# Rubidium vacancies: defect formation energy, outward shift of the neighbours and maximum gap near the Fermi level

Below you'll find 8 rubidium vacancies with their defect formation energy, outward shift of the neighbours and maximum gap near the Fermi level. These are calculated values. The method was PBE, run in VASP 6.6.1.

| crystal | crystal structure | defect | defect formation energy (eV) | mean outward shift of neighbours (Å) | max. gap near the Fermi level (eV) |
|---|---|---|---|---|---|
| RbMgF3 | cubic perovskite | Rb vacancy, cell of 34 atoms | 6.273 | 0.04 | 6.960 |
| CsRbTeBr6 | F-43m | Rb vacancy, cell of 35 atoms | 4.312 | 0.10 | 2.058 |
| RbNiCl3 | P6_3/mmc | Rb vacancy, cell of 29 atoms | 4.072 | 0.05 | 0.961 |
| RbNbO3 | P4mm | Rb vacancy, cell of 29 atoms | 3.607 | 0.08 | 1.803 |
| Rb4TeS | R-3m | Rb vacancy (4-fold site), cell of 23 atoms | 2.523 | 0.09 | 1.855 |
| RbKSn2O3 | R-3m | Rb vacancy, cell of 27 atoms | 2.444 | 0.16 | 1.454 |
| Rb3AuO2 | R-3c | Rb vacancy, cell of 23 atoms | 1.333 | 0.29 | 1.962 |
| RbI | rock salt | Rb vacancy, cell of 31 atoms | 0.973 | 0.11 | 3.823 |

Outward shift of the neighbours and defect formation energy mostly move in opposite directions. Where the outward shift of the neighbours is larger, the defect formation energy is usually lower. Against this, the Rb vacancy in CsRbTeBr6 has a larger outward shift of the neighbours than the Rb vacancy in RbNbO3 (0.10 Å against 0.08 Å). Its defect formation energy, 4.312 eV, is higher than that of the Rb vacancy in RbNbO3, 3.607 eV.

These are neutral defects. The energies are given for atoms exchanged with the pure elements.